Using vdW-DF-cx in SIESTA, we calculate the electron affinity, ionisation energy and band gap for each of 7 films with (11-20) faces. The table shows the values. Before these calculations, PBE relaxes all crystal structures.

| crystal | crystal structure | film | electron affinity (eV) | ionisation energy (eV) | band gap (eV) |
|---|---|---|---|---|---|
| BaSrO2(11-20) | R-3m | 5.7 Å | 0.851 | 1.8 | 0.95 |
| InCuO2(11-20) | R-3m | 10.1 Å | 4.446 | 4.7 | 0.21 |
| GaInN2(11-20) | R3m | 5.1 Å | 4.494 | 5.1 | 0.56 |
| ZnSiN2(11-20) | R3m | 7.6 Å | 4.213 | 5.5 | 1.25 |
| CdHgSeS(11-20) | P3m1 | 6.5 Å | 4.200 | 5.9 | 1.66 |
| AlN(11-20) | wurtzite | 9.4 Å | 2.876 | 5.9 | 3.01 |
| Zn2CdHgS4(11-20) | P3m1 | 4.0 Å | 3.420 | 5.9 | 2.50 |

Crystals with a larger band gap mostly have a higher ionisation energy as well. The tendency does not hold for BaSrO2(11-20) and InCuO2(11-20). Although BaSrO2(11-20) has the larger band gap of the two, 0.95 eV against 0.21 eV, its ionisation energy of 1.8 eV is lower than the 4.7 eV of InCuO2(11-20). AlN(11-20) has the largest band gap in the table, 3.01 eV, and InCuO2(11-20) has the smallest band gap, 0.21 eV.